### Crystals of space group P2/m: calculated minimum direct gaps

The following table summarises calculated minimum direct gaps for 14 crystals of space group P2/m, obtained with PBE in FLEUR. All structures entering these calculations had previously been relaxed with PBEsol. Of the quantities in the table, the mean atomic mass is the one that follows from the formula rather than from a calculation.

\begin{tabular}{lrr}
\hline
crystal & minimum direct gap (eV) & mean atomic mass (u) \\
\hline
SiGeSn2O8 & 1.51 & 38.84 \\
BaCaMg4As4 & 1.17 & 57.43 \\
GaAlP2 & 0.74 & 39.66 \\
HfSn3O8 & 1.67 & 55.22 \\
GaInCu2O4 & 0.64 & 46.95 \\
MgAlSe2I & 1.43 & 67.23 \\
Y6ScAlN8 & 0.19 & 44.84 \\
RbLaMg4As4 & 1.01 & 62.13 \\
YScAl2N4 & 0.70 & 30.48 \\
Y6ScInN8 & 0.48 & 50.33 \\
Cu7AgO4 & 0.59 & 51.39 \\
Cu7AuO4 & 0.42 & 58.82 \\
Y2ScAlN4 & 0.25 & 38.22 \\
Nb2O5 & 2.58 & 37.97 \\
\hline
\end{tabular}

At 2.58 eV, the minimum direct gap of Nb2O5 is largest among these crystals, and at 0.19 eV, that of Y6ScAlN8 is smallest. Within this set, the minimum direct gap of a crystal gives little indication of its mean atomic mass.